### Calculated values of elastic constant C33, density and formation energy across crystals that contain aluminium

The table below lists the calculated elastic constant C33, density and formation energy of 7 crystals that contain aluminium. All values were obtained with PET-OMat-S+D3(BJ) in UPET.

\begin{tabular}{lrrr}
\hline
crystal & C33 (GPa) & density (g/cm³) & formation energy (eV/atom) \\
\hline
Al3Ga5Se8 (P3m1) & 34.14 & 4.500 & -0.5965 \\
Al3Ga5S8 (P3m1) & 39.90 & 3.343 & -0.8019 \\
Al2Ga2InSb5 (R3m) & 97.39 & 5.050 & -0.0500 \\
AlGa4InN6 (R3) & 330.30 & 5.851 & -0.6571 \\
AlInSe3 (R3c) & 106.17 & 5.532 & -0.6151 \\
Al4TeSeS2 (P3m1) & 36.31 & 3.258 & -0.6383 \\
Al3Ga5Te8 (P3m1) & 24.31 & 5.013 & -0.3086 \\
\hline
\end{tabular}

In general, the density is higher where the elastic constant C33 is higher, although the trend is not strict. Compare Al3Ga5S8 with Al3Ga5Te8. The elastic constant C33 is higher for Al3Ga5S8 (39.90 GPa against 24.31 GPa), but the density of Al3Ga5S8 is lower (3.343 g/cm³ against 5.013 g/cm³). The values of the elastic constant C33 span from 24.31 GPa, found for Al3Ga5Te8, to 330.30 GPa, found for AlGa4InN6.